The following table gives calculated values for 6 crystals with the half-Heusler structure that contain platinum. The density, minimum optical phonon frequency, mean nearest-neighbour distance and density of states near the Fermi level were computed with PBE, and all runs were performed with SIESTA.

```
crystal	density (g/cm³)	min. optical phonon at Γ (cm⁻¹)	mean nearest-neighbour distance (Å)	DOS within 0.2 eV of the Fermi level (states/eV per atom)
PtMoSi	10.140	206.93	2.5699	1.3
NiCuPt	11.771	139.11	2.4407	1.5
InCuPt	11.302	115.50	2.6120	0.4
PdPtSi	11.589	170.61	2.4845	0.5
AlCuPt	9.303	182.81	2.5487	0.4
ZnAlPt	9.040	185.01	2.5787	0.4
```

At the upper end of the range, PtMoSi reaches a minimum optical phonon frequency of 206.93 cm⁻¹. At the lower end stands InCuPt, with 115.50 cm⁻¹. Where the minimum optical phonon frequency is higher, the density is usually lower. PtMoSi and AlCuPt form an exception: the higher minimum optical phonon frequency belongs to PtMoSi (206.93 cm⁻¹, compared with 182.81 cm⁻¹), whereas its density (10.140 g/cm³) is higher than that of AlCuPt (9.303 g/cm³). A distinction can be drawn between the 3 crystals that contain copper, with a mean minimum optical phonon frequency of 145.81 cm⁻¹, and the rest, with 187.52 cm⁻¹.